Below are the mean nearest-neighbour distance and band gap of 6 crystals of space group P222_1 that contain selenium. The calculations used PBEsol as implemented in VASP.

| crystal | mean nearest-neighbour distance (Å) | band gap (eV) |
|---|---|---|
| CdHgTeSe | 2.698 | 0.0 |
| ZnBeTeSe | 2.367 | 1.5 |
| Mg4HfTiSe8 | 2.560 | 0.6 |
| MgZnCd2Se4 | 2.526 | 1.1 |
| CdHgSeS | 2.568 | 0.0 |
| AlGaCu2Se4 | 2.396 | 0.5 |

For the 3 entries that contain cadmium, the mean band gap comes to 0.4 eV. The other entries average 0.9 eV. Crystals with a larger band gap mostly have a smaller mean nearest-neighbour distance. The tendency does not hold for Mg4HfTiSe8 and AlGaCu2Se4. Although Mg4HfTiSe8 has a larger band gap (0.6 eV against 0.5 eV), its mean nearest-neighbour distance of 2.560 Å is larger than the 2.396 Å of AlGaCu2Se4.